Films that contain gallium: computed ionisation energy, minimum direct gap, electron affinity and surface energy

The table summarizes the ionisation energy, minimum direct gap, electron affinity and surface energy computed for 13 films that contain gallium, using the PBE method as implemented in the unnamed code.

```
crystal             crystal structure    film  ionisation energy (eV)  minimum direct gap (eV)  electron affinity (eV)  surface energy (J/m²)
GaAlN2(11-20)                    P3m1   6.3 Å                   5.828                     2.16                   3.668                    1.9
Al2GaIn2P5(11-20)                 R3m   8.0 Å                   5.476                     1.67                   4.049                    0.7
AlGa4InN6(010)                     Cm  14.7 Å                   6.012                     1.59                   4.418                    1.5
GaIn4P5(11-20)                    R3m   8.3 Å                   5.278                     1.30                   3.973                    0.6
GaCuO2(10-10)                P6_3/mmc   5.2 Å                   5.068                     1.23                   4.437                    0.6
Ga2SbAs(11-20)                   P3m1   8.4 Å                   4.925                     1.09                   3.835                    0.4
GaInSb2(11-20)                   P3m1   6.8 Å                   4.887                     0.97                   4.324                    0.3
Al2Ga2SbAs3(11-20)                R3m  10.4 Å                   4.906                     0.93                   4.243                    0.5
GaIn4Sb5(100)                   I-4m2   4.6 Å                   4.777                     0.75                   4.023                    0.3
GaIn3N4(010)                       Cm   7.0 Å                   5.401                     0.73                   4.743                    1.2
GaAlSb2(11-20)                    R3m  11.0 Å                   4.664                     0.62                   4.065                    0.5
BaCaGa4P4(11-20)                P-3m1   7.9 Å                   3.293                     0.59                   3.131                    0.7
Ga3InSb2As2(11-20)               P3m1   6.4 Å                   4.938                     0.48                   4.460                    0.3
```

Crystals with a higher ionisation energy tend to show a larger minimum direct gap as well. One counterexample is found in GaIn3N4(010), whose ionisation energy is higher than that of Ga2SbAs(11-20) (5.401 eV against 4.925 eV) while its minimum direct gap is smaller (0.73 eV against 1.09 eV). The trend is also broken by Ga3InSb2As2(11-20) and GaIn4Sb5(100), since the ionisation energy of Ga3InSb2As2(11-20) (4.938 eV) is higher than that of GaIn4Sb5(100) (4.777 eV), while the minimum direct gap of Ga3InSb2As2(11-20) (0.48 eV) is smaller than that of GaIn4Sb5(100) (0.75 eV). Al2GaIn2P5(11-20) and GaIn3N4(010) have nearly the same ionisation energy (5.476 eV and 5.401 eV) but clearly different minimum direct gaps (1.67 eV and 0.73 eV). Averaged over the 3 crystals that contain nitrogen, the minimum direct gap amounts to 1.49 eV. The average over the rest of the table is 0.96 eV. The minimum direct gaps range from 0.48 eV for Ga3InSb2As2(11-20) to 2.16 eV for GaAlN2(11-20).